The table below lists the volume per atom, effective hole mass and minimum direct gap of 10 crystals of space group R3m, all calculated with LAK in VASP 6.6.1.

| crystal | volume per atom (Å³) | hole mass (mₑ) | minimum direct gap (eV) |
|---|---|---|---|
| HfGeO3 | 14.24 | 1.531 | 4.1 |
| LuScO3 | 13.54 | 0.950 | 3.9 |
| NaPCO | 19.63 | 1.194 | 3.4 |
| HfSnO3 | 14.60 | 0.985 | 3.3 |
| YSc2In2N5 | 12.86 | 0.454 | 2.3 |
| CsS3F | 35.70 | 6.229 | 2.1 |
| YSc2Ga2N5 | 11.48 | 0.726 | 2.0 |
| YSc2Al2N5 | 10.95 | 0.460 | 1.9 |
| Zn2TeSe | 26.97 | 0.265 | 1.2 |
| Si3Ge5 | 22.64 | 0.139 | 1.1 |

A larger effective hole mass tended to go with a larger minimum direct gap in this set. Against this tendency, CsS3F had a larger effective hole mass than LuScO3 (6.229 mₑ against 0.950 mₑ) but a minimum direct gap that was smaller (2.1 eV against 3.9 eV).